The table below lists the band gap and electron affinity of 16 films with (11-20) faces, as calculated with PBE0@PBE in GPAW. The structures on which these results rest had been relaxed with PBEsol beforehand.

| crystal | crystal structure | film | band gap (eV) | electron affinity (eV) |
|---|---|---|---|---|
| NaSbTe2(11-20) | R-3m | 10.9 Å | 1.558 | 3.515 |
| Mg3P2(11-20) | P-3m1 | 6.2 Å | 1.988 | 3.396 |
| AlSb(11-20) | wurtzite | 10.9 Å | 2.243 | 3.390 |
| In2AsP(11-20) | R3m | 8.5 Å | 2.314 | 3.428 |
| TlBiTeSe(11-20) | R3m | 4.4 Å | 2.466 | 2.981 |
| Al2AsP(11-20) | R3m | 7.9 Å | 2.547 | 3.784 |
| AlAs(11-20) | wurtzite | 10.0 Å | 2.852 | 3.369 |
| GaIn2P3(11-20) | P3m1 | 4.1 Å | 3.186 | 3.033 |
| Mg2PCl(11-20) | P-6m2 | 4.5 Å | 3.506 | 2.691 |
| Zn2PI(11-20) | P3m1 | 6.0 Å | 3.590 | 2.891 |
| LiInO2(11-20) | R-3m | 7.9 Å | 3.717 | 3.257 |
| CdS(11-20) | wurtzite | 4.1 Å | 4.026 | 3.159 |
| ZnCdSeS(11-20) | P3m1 | 4.0 Å | 4.268 | 2.928 |
| MgZn2SeS2(11-20) | P3m1 | 7.8 Å | 4.311 | 2.859 |
| MgZnO2(11-20) | P3m1 | 8.2 Å | 4.667 | 2.938 |
| BaCaF4(11-20) | R-3m | 10.3 Å | 8.079 | 0.434 |

The band gap and the electron affinity tend to move in opposite directions: where the band gap is larger, the electron affinity is mostly smaller. The tendency does not hold in every case. Compare MgZnO2(11-20) and Mg2PCl(11-20): the former has the larger band gap (4.667 eV against 3.506 eV), but its electron affinity is larger (2.938 eV against 2.691 eV). The electron affinity is largest for Al2AsP(11-20), which reaches 3.784 eV, and smallest for BaCaF4(11-20), which has 0.434 eV.